**Results for point defects in crystals that contain tantalum: change in volume per atom, distance to the site's neighbours and substitution energy**

Here we collect change in volume per atom, distance to the site's neighbours and substitution energy of 6 point defects in crystals that contain tantalum, each value calculated with PET-MAD-S 1.6 using UPET.

| crystal | crystal structure | defect | change in volume (%) | mean distance to neighbours (Å) | substitution energy (eV) |
|---|---|---|---|---|---|
| Ta2NbIr | Heusler | Ti-doped, cell of 32 atoms | -0.29 | 2.78 | 0.306 |
| TaAs | I4_1md | Hf-doped, cell of 36 atoms | 0.60 | 2.65 | -0.890 |
| HfTi2TaSi8 | Pm | Pb-doped, cell of 24 atoms | 6.13 | 2.88 | 6.053 |
| TaWMoN3 | P3m1 | Zr-doped, cell of 24 atoms | 1.43 | 2.25 | -3.598 |
| Ta3Pb | Pm-3n | Zr-doped, cell of 32 atoms | 0.66 | 3.14 | -0.456 |
| TaGe2 | P6_222 | Sb-doped, cell of 27 atoms | 1.87 | 2.86 | 1.058 |

The table shows the distance to the site's neighbours mostly following the substitution energy: higher substitution energy, larger distance to the site's neighbours. Sb-doped TaGe2 and Zr-doped Ta3Pb do not fit the tendency. With the higher substitution energy (1.058 eV against -0.456 eV), Sb-doped TaGe2 still has the smaller distance to the site's neighbours (2.86 Å against 3.14 Å). Pb-doped HfTi2TaSi8 has the highest substitution energy in the table, at 6.053 eV, and Zr-doped TaWMoN3 the lowest, at -3.598 eV.